Below we give the band gaps for 7 crystals of space group I-4, as calculated with PBE in GPAW with local orbitals. We derive the mean atomic mass from each formula, independently of the calculations.

| crystal | mean atomic mass (u) | band gap (eV) |
|---|---|---|
| GaAuGeTe4 | 121.39 | 0.214 |
| HfAg2PbSe4 | 114.66 | 1.362 |
| Ag2SnPbSe4 | 107.19 | 0.467 |
| MgZnCd2Te4 | 103.11 | 1.091 |
| GaAuGeSe4 | 93.60 | 0.550 |
| Mg4NbAlO8 | 24.65 | 3.460 |
| SiO2 | 20.03 | 6.486 |

The band gap and the mean atomic mass run in opposite directions: where the band gap is larger, the mean atomic mass is usually lower. The trend does not hold for HfAg2PbSe4 and GaAuGeSe4. Although the band gap of HfAg2PbSe4 is larger (1.362 eV against 0.550 eV), its mean atomic mass is higher (114.66 u against 93.60 u).

The 3 crystals that contain selenium have a mean band gap of 0.793 eV, and the remaining ones a mean band gap of 2.813 eV. The largest band gap belongs to SiO2 (6.486 eV) and the smallest band gap to GaAuGeTe4 (0.214 eV).